## Crystals of space group P-62m that contain silicon and their calculated lattice parameter a and shear modulus

The following table summarizes the lattice parameter a and shear modulus calculated for 11 crystals of space group P-62m that contain silicon, where every calculation used PET-OMat-S in UPET.

| crystal | a (Å) | shear modulus (GPa) |
|---|---|---|
| Ti3Co3SiGe2 | 6.1899 | 83.63 |
| Ti3V3Si2Ge | 6.7540 | 70.02 |
| NbCoSi | 6.1851 | 91.36 |
| VPtSi | 6.3299 | 82.60 |
| GaNi6Si2 | 6.5615 | 74.64 |
| MnPdSi | 6.2102 | 49.07 |
| Ti3Ni3SiGe2 | 6.1986 | 77.27 |
| Li6Si2B | 7.3661 | 24.65 |
| Pd6Si2Ge | 6.5656 | 36.70 |
| Zr6SiSnB | 7.4800 | 64.14 |
| VIrSi | 6.2866 | 84.42 |

Among the crystals in the table, NbCoSi has the highest shear modulus (91.36 GPa), whereas Li6Si2B has the lowest (24.65 GPa). Across the table, the shear modulus generally runs opposite to the lattice parameter a: where the lattice parameter a is larger, the shear modulus is usually lower. This trend does not hold for every pair, however. Of GaNi6Si2 and MnPdSi, GaNi6Si2 has the larger lattice parameter a (6.5615 Å against 6.2102 Å), yet its shear modulus (74.64 GPa) is higher than that of MnPdSi (49.07 GPa). Another case of this kind is Zr6SiSnB, whose lattice parameter a of 7.4800 Å exceeds the 6.5656 Å of Pd6Si2Ge, yet whose shear modulus of 64.14 GPa is higher than the corresponding 36.70 GPa. MnPdSi and Ti3Ni3SiGe2 are almost equal in lattice parameter a, at 6.2102 Å and 6.1986 Å, but their shear moduli of 49.07 GPa and 77.27 GPa are clearly distinct.